**Calculated band gaps for crystals that contain aluminium**

For 12 crystals that contain aluminium, the band gaps were calculated with HSE06@PBE using GPAW 26.7.0, and the results are collected in the table below. The crystal structures were relaxed beforehand with PBE, a different method from the one used for the values here. The column for mean atomic mass follows from each formula alone and is independent of the calculations.

| crystal | band gap (eV) | mean atomic mass (u) |
|---|---|---|
| Al2CdTe4 (I-4) | 2.303 | 96.7 |
| AlGaIn2AsP3 (Pmm2) | 1.536 | 61.8 |
| Al2GaBAs4 (Cm) | 0.650 | 54.3 |
| YAlIn2N4 (P3m1) | 1.596 | 50.2 |
| LaAl2BiO6 (P-3m1) | 3.271 | 49.8 |
| Al2Ga3In3N8 (P3m1) | 1.437 | 45.0 |
| Al3InCd2O8 (R-3m) | 3.296 | 39.2 |
| Y3AlO6 (Cm) | 5.004 | 39.0 |
| YAlO3 (cubic perovskite) | 4.675 | 32.8 |
| Al3GaO6 (Cm) | 5.430 | 24.7 |
| Ca2Al7GaO14 (P1) | 5.445 | 23.4 |
| Al4AsP3O16 (I-4) | 6.764 | 22.2 |

The largest band gap in the table belongs to Al4AsP3O16 (6.764 eV). The smallest band gap belongs to Al2GaBAs4 (0.650 eV). On balance, a larger band gap goes with a lower mean atomic mass in this set. One departure from the trend involves Al2CdTe4 and Al2Ga3In3N8. The band gap is 2.303 eV for Al2CdTe4 and 1.437 eV for Al2Ga3In3N8, whereas the mean atomic mass is 96.7 u and 45.0 u respectively, so the mean atomic mass of Al2CdTe4 is higher despite its larger band gap. If the table is divided according to whether the crystals contain oxygen, the 7 that do have a mean band gap of 4.841 eV and the rest 1.504 eV.